**Crystals that contain silicon: computed densities of states near the Fermi level**

Using ABINIT 10.8.3 with revPBE, the densities of states near the Fermi level were calculated for 11 crystals that contain silicon, and the table below gives the values. The crystal structures had been relaxed beforehand with PBEsol. As for the mean atomic mass, it follows from the formula rather than from the calculations.

```
crystal          mean atomic mass (u)  DOS within 0.2 eV of the Fermi level (states/eV per atom)
PtSi (I-4m2)                      112                                                      0.462
SiSn (I-4m2)                       73                                                      0.399
TiTaSi2 (P-6m2)                    71                                                      0.416
PdSi (I-4m2)                       67                                                      0.538
PdSi (Pnma)                        67                                                      0.240
TaSiC2 (P6_3mc)                    58                                                      0.335
SiGe (I-4m2)                       50                                                      0.362
NbSiC2 (P6_3mc)                    36                                                      0.419
Si2C (P3m1)                        23                                                      0.199
SiC (rock salt)                    20                                                      0.140
SiC (NiAs type)                    20                                                      0.116
```

The density of states near the Fermi level spans from 0.116 states/eV per atom for SiC (NiAs type) up to 0.538 states/eV per atom for PdSi (I-4m2). On the whole, a higher mean atomic mass goes with a higher density of states near the Fermi level in this table.

PdSi (Pnma) and NbSiC2 run against this tendency: the mean atomic mass of PdSi (Pnma) is higher (67 u against 36 u), yet its density of states near the Fermi level is lower (0.240 states/eV per atom against 0.419 states/eV per atom). Averaged over the 5 crystals that contain carbon, the density of states near the Fermi level is 0.242 states/eV per atom. For the remaining crystals the mean is 0.403 states/eV per atom.